**Effective hole mass and formation energy of crystals of four elements, calculated values**

For this sheet I ran PBEsol calculations in CP2K 2026.2 on 14 crystals of four elements. The table gives the resulting effective hole mass and formation energy. The column of mean atomic mass needs no calculation, since the formula determines it.

| crystal | mean atomic mass (u) | hole mass (mₑ) | formation energy (eV/atom) |
|---|---|---|---|
| B8Sb4AsP3 (I-4m2) | 46.34 | 0.3 | 0.18 |
| Al4SbAsP2 (Pmm2) | 45.82 | 0.4 | -0.40 |
| Ti2SnPbO6 (P4/mmm) | 51.76 | 0.4 | -2.32 |
| BaZn4Pb7S12 (Pm) | 93.08 | 0.4 | -0.77 |
| Si5GeSnC5 (R3) | 32.65 | 0.6 | 0.13 |
| YScGaN3 (P3m1) | 40.93 | 0.6 | -1.35 |
| LaAlInN3 (P3m1) | 53.79 | 0.7 | -0.60 |
| K2Y2SO3 (Pm) | 42.01 | 0.7 | -2.57 |
| CaTi2PbO6 (P4mm) | 43.90 | 0.8 | -2.82 |
| Sc2AlGaO6 (P-6m2) | 28.26 | 1.1 | -3.05 |
| Ba2SrTi3O9 (P3m1) | 43.32 | 1.3 | -3.23 |
| Al2GaInO6 (R3) | 33.45 | 1.8 | -2.38 |
| Hf2GeSnO8 (P2) | 56.36 | 2.0 | -2.60 |
| HfGa2MoO8 (Cm) | 45.16 | 3.9 | -2.29 |

In this table B8Sb4AsP3 has the highest formation energy, 0.18 eV/atom, and Ba2SrTi3O9 the lowest, -3.23 eV/atom. The effective hole mass and the formation energy tend to move in opposite directions: where the effective hole mass is larger, the formation energy is mostly lower. Not every pair follows this. For HfGa2MoO8 the effective hole mass is 3.9 mₑ and for CaTi2PbO6 it is 0.8 mₑ, so HfGa2MoO8 has the larger effective hole mass, yet the formation energy of HfGa2MoO8, -2.29 eV/atom, is higher than that of CaTi2PbO6, -2.82 eV/atom. The same happens for LaAlInN3 and Ti2SnPbO6. Of the two, LaAlInN3 has the larger effective hole mass (0.7 mₑ, compared with 0.4 mₑ for Ti2SnPbO6), and still its formation energy, -0.60 eV/atom, is higher than the -2.32 eV/atom I get for Ti2SnPbO6. I average the formation energy separately: -2.66 eV/atom for the 8 crystals that contain oxygen, and -0.47 eV/atom for the rest.